# Table of elastic constant C33, Young's modulus and elastic constant C11 for crystals of three elements

I calculated the elastic constant C33, Young's modulus and elastic constant C11 of 14 crystals of three elements with SevenNet-0, using SevenNet, and collect the results in the table below.

```
crystal	structure	C33 (GPa)	Young's modulus (GPa)	C11 (GPa)
B2PN	P3m1	460.43	214.5	364.53
NbIr6Mo	P-6m2	423.42	206.6	407.43
Sc3GaN4	R-3m	370.99	263.1	353.44
Ru6Si2B	P-62m	368.81	49.2	202.02
Sc3AlN4	P4/mmm	353.33	311.4	398.99
Ti2GaCo3	P6_3/mmc	277.04	116.3	270.39
CuPt2Mo2	I4mm	246.26	152.8	309.11
TaNb2Ru3	P4/mmm	231.45	43.6	217.91
Mn3CdGe2	P6/mmm	217.64	104.9	103.00
VNi4Si10	R-3m	195.28	68.6	171.58
Al6CuPt2	I4/mmm	148.89	70.6	145.57
GaInP2	P-4m2	99.65	73.7	104.87
Ca2Hg3Si	R-3m	60.45	26.0	55.55
CuBiTe2	P-4m2	52.40	12.9	51.43
```

On the whole, the elastic constant C33 rises with the elastic constant C11: where the elastic constant C11 is higher, the elastic constant C33 is mostly higher too. An exception is CuPt2Mo2: its elastic constant C11 of 309.11 GPa is higher than that of Ru6Si2B (202.02 GPa), but its elastic constant C33 is lower, 246.26 GPa compared with 368.81 GPa. I also find the opposite behaviour for Sc3AlN4 and Sc3GaN4, where the higher elastic constant C11 belongs to Sc3AlN4 (398.99 GPa, compared with 353.44 GPa for Sc3GaN4) but the elastic constant C33 of Sc3AlN4, 353.33 GPa, is lower than the 370.99 GPa obtained for Sc3GaN4. I find a mean elastic constant C11 of 372.32 GPa for the 3 crystals that contain nitrogen, and of 185.35 GPa for the rest. The elastic constant C11 ranges from 51.43 GPa for CuBiTe2 to 407.43 GPa for NbIr6Mo.